# Values of minimum direct gap and electron affinity calculated for films with (010) faces that contain sulfur

Listed below are the minimum direct gap and electron affinity of 20 films with (010) faces that contain sulfur, as calculated with HSE06@PBE using GPAW. Structural relaxation was carried out with PBEsol before the calculations reported here.

| crystal | crystal structure | film | minimum direct gap (eV) | electron affinity (eV) |
|---|---|---|---|---|
| GaBSO2(010) | Ima2 | 18.0 Å | 2.2 | 4.72 |
| ZrHfS4(010) | P2_1/c | 12.5 Å | 1.9 | 5.01 |
| Cs2HfS3(010) | P2_1/m | 7.7 Å | 3.7 | 1.36 |
| Ga2S3(010) | Cc | 12.8 Å | 2.8 | 3.86 |
| BaCSNCl(010) | P2_1/m | 4.6 Å | 5.4 | 1.82 |
| Ge3Te2S(010) | Cm | 4.0 Å | 1.3 | 3.74 |
| Ga2SeS2(010) | Cc | 13.1 Å | 2.5 | 4.23 |
| K3S2Cl3O7(010) | – | 8 Å, S at the surface | 4.7 | 2.26 |
| AgBi2S3Br(010) | P2_1/m | 4.0 Å | 2.4 | 3.67 |
| ZnBeTeS(010) | Cm | 7.7 Å | 3.3 | 3.03 |
| PbSO3(010) | P2_1/m | 5.3 Å | 4.5 | 2.56 |
| KCSN(010) | Pbcm | 9.9 Å | 5.3 | 1.32 |
| SrSnS3(010) | Pnma | 7.7 Å | 1.9 | 4.16 |
| Na2Zn2S3(010) | P2_1/c | 7.1 Å | 3.5 | 2.13 |
| Bi2Sb2Te3S3(010) | Cm | 4.1 Å | 2.1 | 3.30 |
| Cd3TeSeS(010) | Cm | 8.7 Å | 2.3 | 3.87 |
| AlGa2InS6(010) | Cm | 5.5 Å | 2.7 | 3.98 |
| Ge3TeSeS(010) | Cm | 5.9 Å | 1.1 | 4.04 |
| ZnPbS2(010) | Cm | 3.7 Å | 3.5 | 2.70 |
| NaLiS2(010) | C2/m | 4.6 Å | 3.2 | 2.92 |

The largest minimum direct gap in the table is found for BaCSNCl(010), at 5.4 eV, and the smallest for Ge3TeSeS(010), at 1.1 eV. In general, a larger electron affinity is accompanied by a smaller minimum direct gap.

This trend is not followed by Ga2SeS2(010) and Ge3Te2S(010). For Ga2SeS2(010), the electron affinity is 4.23 eV and the minimum direct gap is 2.5 eV, while for Ge3Te2S(010) they are 3.74 eV and 1.3 eV. Thus the electron affinity of Ga2SeS2(010) is larger, but its minimum direct gap is larger. The 5 crystals that contain tellurium have a mean minimum direct gap of 2.0 eV, whereas the mean for the remaining crystals is 3.3 eV.